The table below lists the density of states near the Fermi level and Fermi velocity of 10 crystals with the rock-salt structure, as calculated with PBE+SOC in FLEUR MaX-R8.1. Prior to these calculations, the crystal structures had been relaxed with PBEsol. It should be stated that the mean atomic mass follows from the formula alone and is not a calculated quantity.

```
crystal	mean atomic mass (u)	DOS within 0.2 eV of the Fermi level (states/eV per atom)	mean Fermi velocity (×10⁵ m/s)
ScS	38.51	0.512	7.421
NbC	52.46	0.358	8.135
ZrN	52.62	0.328	10.229
InP	72.90	0.529	7.204
LaS	85.48	0.564	6.980
InAs	94.87	0.562	8.019
HfN	96.25	0.301	10.738
LuS	103.52	0.402	9.405
InSb	118.29	0.551	9.948
InTe	121.21	0.461	9.911
```

A higher Fermi velocity is, for the most part, accompanied by a lower density of states near the Fermi level. InSb and NbC form an exception: the higher Fermi velocity belongs to InSb (9.948 ×10⁵ m/s, compared with 8.135 ×10⁵ m/s), whereas its density of states near the Fermi level (0.551 states/eV per atom) is higher than that of NbC (0.358 states/eV per atom). Averaged over the 4 crystals that contain indium, the density of states near the Fermi level is 0.526 states/eV per atom. For the remaining crystals the mean is 0.411 states/eV per atom. An almost identical Fermi velocity, 8.135 ×10⁵ m/s for NbC and 8.019 ×10⁵ m/s for InAs, does not lead to a similar density of states near the Fermi level. The values are 0.358 states/eV per atom and 0.562 states/eV per atom. The series InP 0.529 states/eV per atom, InAs 0.562 states/eV per atom, InSb 0.551 states/eV per atom differs only in one element, taken from successive rows of the same group. Its density of states near the Fermi level, however, does not vary monotonically.